**Crystals of two elements compared by Young's modulus and mean nearest-neighbour distance**

The table lists Young's modulus and mean nearest-neighbour distance for 12 crystals of two elements, all calculated at the r2SCAN+rVV10 level with VASP.

| crystal | structure | Young's modulus (GPa) | mean nearest-neighbour distance (Å) |
|---|---|---|---|
| Tl2Te5 | I4/m | 35 | 2.926 |
| Al3Ir | P-6m2 | 121 | 2.618 |
| SrF2 | fluorite | 93 | 2.500 |
| RuAs2 | Pnnm | 293 | 2.450 |
| GeS | Pnma | 55 | 2.427 |
| CeO2 | fluorite | 214 | 2.348 |
| GaP | P-6m2 | 67 | 2.245 |
| ZrC | zinc blende | 111 | 2.200 |
| SnO | Pmn2_1 | 38 | 2.124 |
| BAs | zinc blende | 313 | 2.070 |
| HgO | P3_221 | 46 | 2.068 |
| BAs | P-6m2 | 99 | 1.944 |

Within this set, the mean nearest-neighbour distance cannot be read off from the Young's modulus. Between Tl2Te5 (35 GPa) and BAs (zinc blende) (313 GPa) lies the whole spread of Young's modulus in this table.